Results for sheets that contain sulfur: band gap and electron affinity

The table lists the band gap and electron affinity of 18 sheets that contain sulfur, calculated with LDA in VASP. Before these calculations, we relax all crystal structures with PBE+D3(BJ).

```
crystal                            form  band gap (eV)  electron affinity (eV)
PtS2                           5 layers           0.22                   5.207
NbBiSe2S2                  single layer           0.25                   5.505
Bi2Se2S                        3 layers           0.32                   5.441
HfSn2SeS5                      2 layers           0.38                   5.874
BiSbS3                         3 layers           0.49                   5.511
Hf3Se2S4                   single layer           0.69                   5.346
WSeS                           4 layers           0.73                   5.168
ZrS2                           2 layers           0.87                   5.644
WMoS4                          3 layers           0.96                   4.486
PtSnS4                         3 layers           0.97                   5.168
Sb2S3                          3 layers           1.08                   4.508
GaInSeS                    single layer           1.20                   4.841
GaInS2                         2 layers           1.38                   4.732
SnS2                       single layer           1.40                   5.516
NbS2Cl2                        2 layers           1.43                   4.305
InS                            3 layers           1.72                   4.289
As2S3                      single layer           1.89                   4.083
GaS        turned 180°, S over a hollow           1.90                   4.233
```

The electron affinity ranges from 4.083 eV for As2S3 to 5.874 eV for HfSn2SeS5. A larger band gap tends to go with a smaller electron affinity in this table. SnS2 departs from this tendency: its band gap is larger than that of WSeS (1.40 eV against 0.73 eV), yet its electron affinity is larger (5.516 eV against 5.168 eV). For the 3 crystals that contain tin, the mean electron affinity comes to 5.519 eV. The remaining crystals average 4.887 eV.